**Computed values of mean nearest-neighbour distance and density for crystals of space group C2/c**

In the table that follows, 13 crystals of space group C2/c are listed together with their mean nearest-neighbour distance and density, as calculated with MACE-MPA-0 in MACE 0.3.16.

| crystal | mean nearest-neighbour distance (Å) | density (g/cm³) |
|---|---|---|
| NiPt3 | 2.6955 | 18.20 |
| Co2Pd | 2.5426 | 9.80 |
| Cu6Sn5 | 2.6297 | 8.04 |
| Sr2InPd2 | 2.9799 | 6.31 |
| VAg3O4 | 1.9285 | 5.78 |
| Nb2O5 | 1.8803 | 4.91 |
| Mg2Te3O8 | 1.9436 | 4.69 |
| V2O5 | 1.7361 | 3.97 |
| CdP2O6 | 1.6060 | 3.68 |
| CaNiSi2O6 | 1.7454 | 3.67 |
| Li2TiO3 | 2.0023 | 3.39 |
| NaTiSi2O6 | 1.7498 | 3.26 |
| Li2CrO3 | 1.8593 | 3.01 |

The largest mean nearest-neighbour distance in the table is found for Sr2InPd2 (2.9799 Å), and the smallest mean nearest-neighbour distance for CdP2O6 (1.6060 Å). Crystals with a larger mean nearest-neighbour distance tend to have a higher density as well.

An exception is provided by Li2CrO3 and CdP2O6. The mean nearest-neighbour distance is larger for Li2CrO3, at 1.8593 Å compared with 1.6060 Å, yet the density of Li2CrO3 is lower, at 3.01 g/cm³ compared with 3.68 g/cm³. A similar exception is presented by Li2TiO3 relative to Nb2O5. The mean nearest-neighbour distance of Li2TiO3 is larger (2.0023 Å against 1.8803 Å), while its density is lower, with 3.39 g/cm³ compared with 4.91 g/cm³.